Table of elastic constant C33 and elastic constant C13 for crystals of space group P4/mmm

The following 14 crystals of space group P4/mmm were calculated with PET-OMAD-S in UPET, and the table gives their elastic constant C33 and elastic constant C13. The mean atomic mass requires no calculation beyond the formula of each crystal.

```
crystal    C33 (GPa)  mean atomic mass (u)  C13 (GPa)
Cs2AgBiI6      29.69                134.41          9
InAg6Sn       120.01                110.09         96
ScHfRu2       307.54                106.40         86
Zr3Pd5        244.98                100.72        110
Rb3I2Br        30.72                 98.35          6
Cd3SnSe4      123.46                 96.48         36
Sn2SeS        130.83                 87.11          6
Ti5Ru4W       360.04                 82.75        120
NbCo2Rh       346.51                 78.42        150
TiGa2Ag       141.04                 73.80         90
K2IBr          30.82                 71.25          4
TiMoN2        611.31                 42.96        146
ZrVC2         556.21                 41.55        105
ZnCuH2        204.06                 32.74         53
```

NbCo2Rh has the highest elastic constant C13 in this set (150 GPa). The lowest value is that of K2IBr (4 GPa). The elastic constant C13 and the elastic constant C33 broadly rise together: a higher elastic constant C13 usually comes with a higher elastic constant C33. InAg6Sn and ZnCuH2 do not follow this tendency. InAg6Sn has the higher elastic constant C13 (96 GPa against 53 GPa), but its elastic constant C33 (120.01 GPa) is lower than that of ZnCuH2 (204.06 GPa).